### The Young's modulus, elastic constant C13, elastic constant C11 and elastic constant C33 of crystals that contain zinc

In the table, 8 crystals that contain zinc appear with their Young's modulus, elastic constant C13, elastic constant C11 and elastic constant C33. Each value was calculated with PET-OMAD-S in UPET.

| crystal | structure | Young's modulus (GPa) | C13 (GPa) | C11 (GPa) | C33 (GPa) |
|---|---|---|---|---|---|
| Zn5CdTe6 | P3m1 | 54.96 | 26 | 73 | 92 |
| MgZn3Te2S2 | P3m1 | 60.10 | 34 | 87 | 97 |
| Ca2ZnP2 | I4/mmm | 43.57 | 11 | 83 | 107 |
| ZnInPS | R3m | 78.79 | 38 | 113 | 127 |
| Zn3Te2Se | I4/mmm | 73.64 | 43 | 100 | 112 |
| MgZn2SeS2 | P3m1 | 66.65 | 39 | 103 | 119 |
| BaZn2Si2 | I4/mmm | 110.03 | 47 | 111 | 116 |
| LiZnPt6 | P4/mmm | 225.61 | 164 | 281 | 281 |

The highest Young's modulus in the table belonged to LiZnPt6, at 225.61 GPa, while Ca2ZnP2 had the lowest Young's modulus, at 43.57 GPa. As a rule, though not without exceptions, the crystals with the higher Young's modulus were also those with the higher elastic constant C11. This did not hold for Zn5CdTe6 and Ca2ZnP2. Although the Young's modulus was higher for Zn5CdTe6 (54.96 GPa) than for Ca2ZnP2 (43.57 GPa), the elastic constant C11 of Zn5CdTe6 (73 GPa) was lower than that of Ca2ZnP2 (83 GPa).